Results for crystals that contain arsenic, net spin moment per atom, volume per atom and formation energy

Calculated net spin moment per atom, volume per atom and formation energy are given for 14 crystals that contain arsenic. The calculations were done with PBE+U in VASP. The mean atomic mass is fixed by the formula. It is not obtained from the calculations.

| crystal | mean atomic mass (u) | net moment per atom (μB) | volume per atom (Å³) | formation energy (eV/atom) |
|---|---|---|---|---|
| V3As2O8 (P-1) | 33.13 | 0.0 | 12.1 | -1.930 |
| VCo3AsO8 (C2/m) | 33.13 | 0.0 | 11.3 | -1.736 |
| SrMnAs2O7 (P-1) | 36.76 | 0.0 | 13.8 | -2.214 |
| Mn2FeAs2O8 (P2_1/c) | 34.12 | 0.0 | 15.0 | -1.863 |
| Rb2NiAs2O7 (P2_12_12) | 40.96 | 0.2 | 18.2 | -1.840 |
| Cr2CdAs2O10 (Fddd) | 35.08 | 0.3 | 12.1 | -1.752 |
| Mg2FeAs2O8 (P2_1/c) | 29.41 | 0.3 | 14.1 | -2.212 |
| MnAs2F12 (I-42d) | 28.85 | 0.3 | 15.3 | -2.562 |
| NaFeAsO4 (R-3) | 31.11 | 0.6 | 14.5 | -1.732 |
| EuAs2P8 (Cmc2_1) | 49.96 | 0.6 | 23.3 | -0.209 |
| Sr2GdAs6 (P2_1/c) | 86.89 | 0.8 | 27.2 | -0.702 |
| GdAsO4 (I4_1/amd) | 49.36 | 1.2 | 14.1 | -2.805 |
| K3Gd3AlAs4 (P6_3mc) | 83.25 | 2.2 | 28.8 | -0.674 |
| Eu3AsBr3 (I4_132) | 110.07 | 3.0 | 35.8 | -2.051 |

On the whole, the net spin moment per atom is larger in crystals whose volume per atom is larger. The trend is not without exceptions. Mn2FeAs2O8 is an exception. Its volume per atom is larger than that of Cr2CdAs2O10 (15.0 Å³ against 12.1 Å³). Yet its net spin moment per atom, 0.0 μB, is smaller than that of Cr2CdAs2O10, 0.3 μB. A further exception is given by Rb2NiAs2O7 and GdAsO4. The volume per atom of Rb2NiAs2O7 is larger, 18.2 Å³ compared with 14.1 Å³. Its net spin moment per atom, however, is smaller: 0.2 μB for Rb2NiAs2O7, 1.2 μB for GdAsO4. Of all entries, the volume per atom of Eu3AsBr3 is largest (35.8 Å³). That of VCo3AsO8 is smallest (11.3 Å³).

Whether each of these crystals can actually be made is not shown by such calculations. Some are known only on paper.